We consider here 13 crystals that contain oxygen, whose degree of spin polarisation near the Fermi level and density of states near the Fermi level were computed with PBE in Quantum ESPRESSO 7.5 and are listed in the table that follows. All structures had been relaxed beforehand at the LDA level. The mean atomic mass depends only on the formula and is therefore not a calculated quantity.

```
crystal	structure	degree of spin polarisation (%)	mean atomic mass (u)	DOS within 0.2 eV of the Fermi level (states/eV per atom)
ScTiO3	R3c	15.32	28.2	0.395
SrFe2PbO6	P4/mmm	18.83	50.3	0.229
SrRuO3	I4/mcm	19.83	47.3	0.495
VMnO4	Cmmm	30.63	28.3	0.472
SrFeSO2	P4/mmm	37.74	41.5	0.313
YFeO3	R-3c	55.62	38.5	0.720
VFeO4	Cmmm	69.41	28.5	0.660
Sr2RuPbO6	I4/m	75.81	58.0	0.260
AuRuC2O6	R-3	81.65	41.8	0.465
VCrO4	Cmmm	92.74	27.8	0.335
Sr2RuSnO6	I4/m	99.96	49.1	0.499
MnAuC2O6	R-3	99.99	37.2	0.380
VAuC2O6	R-3	100.00	36.8	0.520
```

Knowing the density of states near the Fermi level of a crystal in this set would tell one little about its degree of spin polarisation near the Fermi level. For the other crystals the mean degree of spin polarisation near the Fermi level is 51.59 %, while for the 3 that contain carbon it is 93.88 %. Calculations of this kind do not reveal whether all of these crystals can actually be made, and some of them exist only on paper.